Computed volume per atom, density and formation energy for crystals that contain molybdenum

This table collects PBE results for the volume per atom, density and formation energy of 14 crystals that contain molybdenum. I performed the calculations with GPAW 26.7.0. Unlike the other columns, the mean atomic mass requires no calculation and is derived from the formula alone. I note that volumes from PBE tend to be slightly larger than measured ones, so the densities are slightly underestimated. Whether all of these crystals can actually be made is not addressed by the calculations, and some of them exist only on paper.

| crystal | structure | mean atomic mass (u) | volume per atom (Å³) | density (g/cm³) | formation energy (eV/atom) |
|---|---|---|---|---|---|
| Ni4Mo | I4/m | 66.14 | 11.68 | 9.402 | −0.09 |
| Mo3Si | Pm-3n | 78.98 | 14.74 | 8.901 | −0.32 |
| TaW2Mo3C6 | P3m1 | 75.71 | 10.61 | 11.846 | −0.21 |
| WMoN2 | P-3m1 | 76.95 | 10.11 | 12.643 | −0.31 |
| TiAlCoMo | Pmmm | 57.43 | 14.07 | 6.778 | −0.25 |
| FeMo3 | Fm-3m | 85.92 | 14.79 | 9.650 | 0.13 |
| TiCo2MoSi2 | Pmn2_1 | 52.98 | 12.80 | 6.872 | −0.68 |
| NbWMo2Si8 | I-4m2 | 57.78 | 13.92 | 6.892 | −0.44 |
| TiNbMo2O10 | P4mm | 35.19 | 14.43 | 4.049 | −2.34 |
| AgMo3 | P4/mmm | 98.93 | 16.31 | 10.075 | 0.42 |
| IrMo3 | Pm-3n | 120.02 | 15.49 | 12.868 | −0.11 |
| TiMo3N4 | P-3m1 | 48.97 | 9.98 | 8.151 | −0.69 |
| TiMoSi2 | Pmc2_1 | 50.00 | 14.54 | 5.710 | −0.49 |
| WMo2 | I4/mmm | 125.25 | 15.88 | 13.098 | −0.01 |

The formation energy ranges from −2.34 eV/atom for TiNbMo2O10 to 0.42 eV/atom for AgMo3. I observe a tendency for the mean atomic mass to increase along with the formation energy, with some exceptions. Compare Ni4Mo and Mo3Si. The formation energy of Ni4Mo is higher (−0.09 eV/atom against −0.32 eV/atom), but its mean atomic mass is lower (66.14 u against 78.98 u), contrary to the tendency. Averaged over the 5 crystals that contain titanium, the formation energy is −0.89 eV/atom. The remaining crystals average −0.10 eV/atom.